Below are 10 films with (110) faces with their minimum direct gap and electron affinity. All values come from HSEsol calculations run in VASP 6.6.1. The crystal structures were relaxed beforehand with PBE.

```
crystal      crystal structure                   film  minimum direct gap (eV)  electron affinity (eV)
HgTe(110)          zinc blende                  7.1 Å                     1.29                     4.2
BSb(110)           zinc blende                  7.5 Å                     1.70                     4.4
Li3Sb(110)               Fm-3m                  9.3 Å                     1.48                     2.7
KI(110)              CsCl type                 15.4 Å                     3.93                     1.8
LiAgF2(110)             Pmn2_1                  8.5 Å                     3.23                     4.6
ZnTe(110)          zinc blende                 10.9 Å                     2.40                     3.4
InP(110)           zinc blende                  6.3 Å                     1.77                     4.4
Ge5Sn(110)                C2/m        7.9 Å, H-capped                     1.93                     3.3
SiGe(110)          zinc blende        9.9 Å, H-capped                     1.68                     3.3
Ge2N2O(110)                  –  9 Å, N at the surface                     3.11                     4.8
```

The minimum direct gap is largest for KI(110) and smallest for HgTe(110), with values of 3.93 eV and 1.29 eV. The electron affinity varies without a clear pattern when the crystals are ordered by minimum direct gap.